### Calculated elastic constant C44, effective electron mass, longitudinal speed of sound and mean nearest-neighbour distance of crystals of space group I-4

We compute the elastic constant C44, effective electron mass, longitudinal speed of sound and mean nearest-neighbour distance of 11 crystals of space group I-4 with LDA, using CP2K, and collect the results in the table below.

```
crystal    C44 (GPa)  electron mass (mₑ)  longitudinal speed of sound (km/s)  mean nearest-neighbour distance (Å)
YInAg2S4       10.15               0.261                                 4.1                                 2.48
BSbO4          25.84               0.574                                 4.0                                 1.54
AlGaAg2S4      27.17               0.167                                 4.9                                 2.31
AlGaCdTe4      28.10               0.475                                 3.3                                 2.64
ZnAlGaSe4      39.75               0.152                                 4.2                                 2.40
Ga4Sb2AsP      53.03               0.033                                 4.8                                 2.43
BPS4           55.13               1.426                                 5.8                                 1.94
AlGa4As5       57.67               0.045                                 5.1                                 2.43
BPO4           69.06               0.661                                 7.1                                 1.47
Zn2SiGeP4      73.68               0.557                                 6.6                                 2.27
Zn2GaPN4      152.01               0.328                                 7.8                                 1.78
```

With 152.01 GPa, Zn2GaPN4 reaches the highest elastic constant C44 of the set. YInAg2S4 marks the other end with 10.15 GPa. The elastic constant C44 and the longitudinal speed of sound follow a common trend: where the elastic constant C44 is higher, the longitudinal speed of sound is usually higher too. Compared with YInAg2S4, AlGaCdTe4 has a higher elastic constant C44 (28.10 GPa against 10.15 GPa), yet a lower longitudinal speed of sound (3.3 km/s against 4.1 km/s), contrary to the trend.